The data set covers 14 crystals of three elements. Their band gaps are computed values, from HSE03 calculations run in VASP. All structures were relaxed with PBEsol in an earlier step, and were not relaxed again for these calculations. Mean atomic mass depends only on the formula, so it is listed as given rather than computed.

```json
[
  {"crystal": "TaFeSb", "structure": "half-Heusler", "band gap (eV)": 1.44, "mean atomic mass (u)": 119.5},
  {"crystal": "ScBiO3", "structure": "Cc", "band gap (eV)": 3.58, "mean atomic mass (u)": 60.4},
  {"crystal": "InTlSe2", "structure": "I4/mcm", "band gap (eV)": 0.85, "mean atomic mass (u)": 119.3},
  {"crystal": "Sc2GaN3", "structure": "P-6m2", "band gap (eV)": 1.76, "mean atomic mass (u)": 33.6},
  {"crystal": "V3WO8", "structure": "P2/m", "band gap (eV)": 0.00, "mean atomic mass (u)": 38.7},
  {"crystal": "Hf3WO8", "structure": "Pmmm", "band gap (eV)": 0.00, "mean atomic mass (u)": 70.6},
  {"crystal": "ZnGeAs2", "structure": "R3m", "band gap (eV)": 0.00, "mean atomic mass (u)": 72.0},
  {"crystal": "YScN2", "structure": "P4/mmm", "band gap (eV)": 0.76, "mean atomic mass (u)": 40.5},
  {"crystal": "Tl4PbI6", "structure": "Pbam", "band gap (eV)": 2.60, "mean atomic mass (u)": 162.4},
  {"crystal": "ScAlN2", "structure": "Pmn2_1", "band gap (eV)": 2.20, "mean atomic mass (u)": 25.0},
  {"crystal": "CsAu2Br3", "structure": "Cmcm", "band gap (eV)": 2.30, "mean atomic mass (u)": 127.8},
  {"crystal": "Na3SbSe4", "structure": "I-43m", "band gap (eV)": 1.63, "mean atomic mass (u)": 63.3},
  {"crystal": "CsLaS2", "structure": "R-3m", "band gap (eV)": 3.09, "mean atomic mass (u)": 84.0},
  {"crystal": "HfTiO4", "structure": "C2/m", "band gap (eV)": 4.08, "mean atomic mass (u)": 48.4}
]
```

Across these entries, band gap does not follow mean atomic mass in any obvious way.